## Films with (110) faces that contain nickel and their density of states near the Fermi level and maximum atomic spin moment

For 14 films with (110) faces that contain nickel, the density of states near the Fermi level and maximum atomic spin moment were calculated with PBEsol. The calculations were run in VASP, and the results are collected in the table below.

| crystal | crystal structure | film | DOS within 0.2 eV of the Fermi level (states/eV per atom) | max. spin moment of an atom (μB) |
|---|---|---|---|---|
| NiRh4(110) | – | 13 Å, Ni at the surface | 1.55 | 0.48 |
| NiAg(110) | CsCl type | 4.2 Å | 1.66 | 0.50 |
| InNi6Pd(110) | – | 8 Å, In at the surface | 1.51 | 0.59 |
| NiAuPd2(110) | – | 8 Å, Au at the surface | 1.39 | 0.78 |
| V2Ni3Pt3Si3Ge(110) | – | 7 Å, V at the surface | 0.83 | 0.96 |
| AlCoNiRu(110) | F-43m | 4.1 Å | 1.34 | 1.53 |
| CoNiPtRu(110) | P4mm | 3.7 Å | 1.51 | 1.56 |
| CoNiCu2(110) | Pmmm | 8.1 Å | 1.13 | 1.72 |
| Fe3Ni2(110) | C2/m | 11.2 Å | 0.99 | 2.73 |
| FeNi2(110) | I4/mmm | 7.0 Å | 1.08 | 2.96 |
| FeNi2Pt(110) | Imma | 6.3 Å | 0.97 | 3.03 |
| MnFe2Ni2(110) | – | 8 Å, Mn at the surface | 1.09 | 3.50 |
| Mn2ZnNi(110) | P4/mmm | 8.2 Å | 0.68 | 3.64 |
| MnFeNiPd(110) | Pmm2 | 4.3 Å | 0.94 | 3.78 |

Crystals with a larger maximum atomic spin moment tend to have a lower density of states near the Fermi level. The tendency does not hold for MnFe2Ni2(110) and V2Ni3Pt3Si3Ge(110): MnFe2Ni2(110) has the larger maximum atomic spin moment, 3.50 μB against 0.96 μB, but a higher density of states near the Fermi level, 1.09 states/eV per atom against 0.83 states/eV per atom. The 3 crystals that contain manganese have a mean density of states near the Fermi level of 0.90 states/eV per atom. For the others, the mean is 1.27 states/eV per atom. The density of states near the Fermi level ranges from 0.68 states/eV per atom for Mn2ZnNi(110) to 1.66 states/eV per atom for NiAg(110).